Computed mean nearest-neighbour distance and band gap for a set of films that contain mercury

All entries in the table below, the mean nearest-neighbour distance and band gap of 13 films that contain mercury, are results of calculations with PBE performed in the unnamed code.

| crystal | crystal structure | film | mean nearest-neighbour distance (Å) | band gap (eV) |
|---|---|---|---|---|
| Cd2HgTe2Se(010) | Imm2 | 9.2 Å | 2.735 | 1.0 |
| Au9HgSn2(100) | C2 | 8.7 Å | 2.804 | 0.0 |
| HgTe(10-10) | P3_221 | 13.7 Å | 2.748 | 0.7 |
| NaHg2(11-20) | P6/mmm | 10.3 Å | 3.140 | 0.0 |
| HgCdSe2(110) | Pmn2_1 | 11.4 Å | 2.634 | 0.7 |
| ZnHg4S5(11-20) | R3m | 6.2 Å | 2.450 | 1.1 |
| Hg5Te2S3(11-20) | R3m | 4.4 Å | 2.545 | 1.3 |
| CdHgTeSe(11-20) | P3m1 | 11.4 Å | 2.706 | 0.8 |
| Hg5Te3Se2(11-20) | R3m | 4.6 Å | 2.697 | 1.2 |
| CdHg4TeSe4(010) | Imm2 | 9.0 Å | 2.653 | 0.6 |
| ZnCdHgTe3(010) | – | 9 Å, Te at the surface | 2.731 | 1.1 |
| Sr3Hg2(100) | P4/mbm | 13.7 Å | 3.378 | 0.0 |
| Cd3Hg2Se2S3(11-20) | R3m | 6.4 Å | 2.544 | 1.2 |

The mean nearest-neighbour distance is largest for Sr3Hg2(100) (3.378 Å) and smallest for ZnHg4S5(11-20) (2.450 Å). There is a general tendency for the band gap to be smaller where the mean nearest-neighbour distance is larger. Compare Cd2HgTe2Se(010) with CdHg4TeSe4(010). Although Cd2HgTe2Se(010) has the larger mean nearest-neighbour distance (2.735 Å versus 2.653 Å), its band gap of 1.0 eV is larger than that of CdHg4TeSe4(010), which is 0.6 eV.